Density of states near the Fermi level, change in volume per atom and distance to the site's neighbours in point defects in crystals that contain palladium, calculated values

This table covers 10 point defects in crystals that contain palladium. It shows the density of states near the Fermi level, change in volume per atom and distance to the site's neighbours of each. The values were computed with r2SCAN, using VASP.

```
crystal      crystal structure                      defect  DOS within 0.4 eV of the Fermi level (states/eV per atom)  change in volume (%)  mean distance to neighbours (Å)
LaPd2Ge2                I4/mmm                      10% Ga                                                      0.562                 0.059                            2.531
Ba2Pd4BiAs3               I4mm                    12.5% Cu                                                      0.341                -0.659                            2.563
LaPd2Sb2                P4/nmm                      25% Ge                                                      0.438                -3.722                            2.567
SrPd2Ge2                I4/mmm                      10% As                                                      0.507                 0.003                            2.595
PdSe2                     Pa-3  Cu-doped, cell of 24 atoms                                                      0.544                -0.555                            2.611
AlPd                 CsCl type  Ga-doped, cell of 32 atoms                                                      0.324                 0.120                            2.657
PdPtSi2                 Pmc2_1                    12.5% Zn                                                      0.266                 0.013                            2.664
Al3Pd2                   P-3m1  Cd-doped, cell of 30 atoms                                                      0.246                 1.600                            2.671
Pd2SiGe                 Pmc2_1                      25% Bi                                                      0.304                 5.573                            2.822
Ti3PdSi4                    Pm                    12.5% Bi                                                      0.548                 8.403                            2.910
```

Crystals with a larger distance to the site's neighbours mostly have a larger change in volume per atom as well. This is a tendency, not a strict rule. Compare Cu-doped PdSe2 with LaPd2Ge2 with 10% Ga. The distance to the site's neighbours is larger for Cu-doped PdSe2, at 2.611 Å against 2.531 Å. The change in volume per atom of Cu-doped PdSe2, -0.555 %, is nevertheless smaller than that of LaPd2Ge2 with 10% Ga, 0.059 %. Consider the 3 crystals that contain silicon. On average their change in volume per atom is 4.663 %. The other crystals average -0.451 %.